### Formation energy and effective electron mass across crystals that contain potassium

This table gives calculated formation energy and effective electron mass for 8 crystals that contain potassium. The calculations used PBE and were run in GPAW. The mean atomic mass is set by the formula alone, not by the calculations.

```
crystal           structure  formation energy (eV/atom)  mean atomic mass (u)  electron mass (mₑ)
KSiSn2P3             Pmc2_1                       -0.21                 56.79                 0.5
K4Na4Si3GeAs8            C2                       -0.37                 50.23                 0.9
KCuHgI4                P222                       -0.71                115.83                 0.4
RbKTe          half-Heusler                       -1.01                 84.06                 0.3
K3SI                     R3                       -1.23                 55.25                 0.4
KTi2BiO6               Amm2                       -2.41                 43.98                 2.6
KScHfSnO6                Pm                       -2.51                 47.72                 0.5
KScZr2O6               Amm2                       -3.05                 36.25                 1.7
```

As a rule, a higher mean atomic mass comes with a higher formation energy here, with some exceptions. The tendency does not hold for KCuHgI4 and KSiSn2P3. With 115.83 u, KCuHgI4 has a higher mean atomic mass than KSiSn2P3 (56.79 u), while its formation energy, -0.71 eV/atom, is lower than that of KSiSn2P3 (-0.21 eV/atom). RbKTe and K4Na4Si3GeAs8 break the pattern too. With 84.06 u, RbKTe has the higher mean atomic mass of the two, while K4Na4Si3GeAs8 has 50.23 u. Even so, RbKTe has the lower formation energy: -1.01 eV/atom, compared with -0.37 eV/atom for K4Na4Si3GeAs8. In the table, 3 crystals contain oxygen. Their mean formation energy is -2.66 eV/atom, compared with -0.71 eV/atom for the rest. KSiSn2P3 has the highest formation energy in the table, at -0.21 eV/atom. KScZr2O6 has the lowest formation energy, at -3.05 eV/atom.

Some of these crystals exist only on paper. Whether the others can all be made is not something these calculations show.